Elastic constant C11 and minimum direct gap for a set of crystals that contain lithium

PBE+D3(BJ) calculations performed in CP2K provide the elastic constant C11 and minimum direct gap of the 13 crystals that contain lithium collected here.

| crystal | structure | C11 (GPa) | minimum direct gap (eV) |
|---|---|---|---|
| LiCl | rock salt | 73.82 | 6.7 |
| LiCl | wurtzite | 37.28 | 6.0 |
| Li3SI | R3 | 54.41 | 3.7 |
| LiAlS2 | R3m | 97.25 | 1.7 |
| LiAsO2 | R-3m | 217.25 | 1.6 |
| LiInTe2 | I-42d | 38.68 | 1.5 |
| LiSbO2 | R-3m | 148.94 | 1.1 |
| LiAlSe2 | R3m | 79.28 | 0.8 |
| LiAgTe | half-Heusler | 57.05 | 0.8 |
| LiZnAs | half-Heusler | 110.59 | 0.7 |
| LiAgS | half-Heusler | 87.27 | 0.6 |
| LiAlTe2 | R3m | 64.11 | 0.4 |
| LiAgSe | half-Heusler | 72.69 | 0.3 |

Among these crystals, LiAsO2 has the highest elastic constant C11 (217.25 GPa) and LiCl (wurtzite) the lowest elastic constant C11 (37.28 GPa). A comparison of the elastic constant C11 and minimum direct gap columns reveals no consistent trend.